UPET 0.3.1 was used to calculate mean nearest-neighbour distance and surface energy at the PET-OMat-S level for 12 films with (001) faces, and the table reports the values obtained.

```
crystal       crystal structure    film  mean nearest-neighbour distance (Å)  surface energy (J/m²)
Mo(001)                     bcc  15.8 Å                                 2.67                    3.2
TiB(001)                   Pnma   9.1 Å                                 2.02                    2.9
Ta(001)                     bcc  19.7 Å                                 2.83                    2.5
CoRh(001)                  P2/m   6.3 Å                                 2.54                    1.9
Cu(001)                     fcc  16.3 Å                                 2.54                    1.6
NiPdSi2(001)             P2_1/m  11.8 Å                                 2.32                    1.4
Ga2Co(001)               P4/mmm  17.1 Å                                 2.49                    1.0
Al(001)                     fcc   4.0 Å                                 2.85                    1.0
NiSi(001)                 P2_13  11.3 Å                                 2.33                    0.8
NiSbS(001)                P2_13  11.7 Å                                 2.39                    0.4
In(001)                   I-43d   7.3 Å                                 3.16                    0.3
LiBr(001)             rock salt  13.8 Å                                 2.68                    0.1
```

The largest value of surface energy is found for Mo(001), the smallest for LiBr(001). The two values are 3.2 J/m² and 0.1 J/m². Sorting the entries by surface energy does not produce any recognizable order in mean nearest-neighbour distance.